Calculation setup: LDA, code VASP. The table gives volume per atom, density and formation energy for 13 crystals that contain tantalum. The mean atomic mass is not a calculated result. It follows directly from the formula. Volumes from LDA tend to come out a little small, which makes the densities a little high.

```
crystal     structure  volume per atom (Å³)  mean atomic mass (u)  density (g/cm³)  formation energy (eV/atom)
TaV5Si2C4       P-3m1                10.556                  45.0            7.077                      -0.592
TaVC2             P-6                10.474                  64.0           10.143                      -0.010
TaNb3Co12        R-3m                11.247                  72.9           10.767                      -0.294
TaNbC2           Imma                10.847                  74.5           11.400                      -0.653
HfTaVN3          P3m1                 9.939                  75.4           12.597                      -1.611
Ta4NbVN6           P3                10.725                  79.3           12.279                      -1.523
Ta3VSi4          Pmm2                14.756                  88.3            9.933                      -0.333
TaAlCoAg        F-43m                14.278                  93.7           10.895                      -0.042
Ta2NiRuSi2       R-3m                15.948                  96.3           10.027                      -0.129
TaNbRu6        P4/mmm                14.075                 110.0           12.981                      -0.149
Ti3TaTe8        P-3m1                24.729                 112.1            7.528                      -0.624
TaMo4            I4/m                15.505                 113.0           12.097                      -0.106
TaNbW2Mo2        Aem2                15.861                 138.9           14.543                      -0.082
```

Sorting by volume per atom roughly sorts by mean atomic mass as well, with a larger volume per atom usually meaning a higher mean atomic mass. TaV5Si2C4 and HfTaVN3 do not fit the tendency. The volume per atom of TaV5Si2C4 is larger (10.556 Å³ against 9.939 Å³), while its mean atomic mass is lower (45.0 u against 75.4 u). A further exception is TaNb3Co12 against Ta4NbVN6. TaNb3Co12 has 11.247 Å³ for volume per atom and Ta4NbVN6 has 10.725 Å³, so TaNb3Co12 has the larger volume per atom, while the mean atomic mass of TaNb3Co12 (72.9 u) is lower than that of Ta4NbVN6 (79.3 u).